Data for point defects in crystals that contain lanthanum: calculated maximum atomic spin moment, distance to the site's neighbours and gap between filled and empty levels

Listed here are 6 point defects in crystals that contain lanthanum with their maximum atomic spin moment, distance to the site's neighbours and gap between filled and empty levels. These are calculated values, obtained with r2SCAN+D3(BJ) in the unnamed plane-wave code, not measurements.

```
crystal,crystal structure,defect,max. spin moment of an atom (μB),mean distance to neighbours (Å),gap between filled and empty levels (eV)
La3SO3,R-3,"Sb-doped, cell of 28 atoms",0.02,3.16,0.1
Ba2LaTaO6,R-3,"Ti-doped, cell of 40 atoms",0.14,1.97,0.0
LaGaSe2O,Pca2_1,"Ge-doped, cell of 40 atoms",0.17,2.51,0.3
BaLaAlS4,P2_1/m,"Sn-doped, cell of 28 atoms",0.18,2.48,0.4
LaYNb2O8,C2,"Mo-doped, cell of 24 atoms",0.45,1.86,0.6
Sr2LaRuO6,R-3,"Ca-doped, cell of 40 atoms",1.50,2.25,0.0
```

No clear connection between the gap between filled and empty levels and the maximum atomic spin moment can be seen in these data.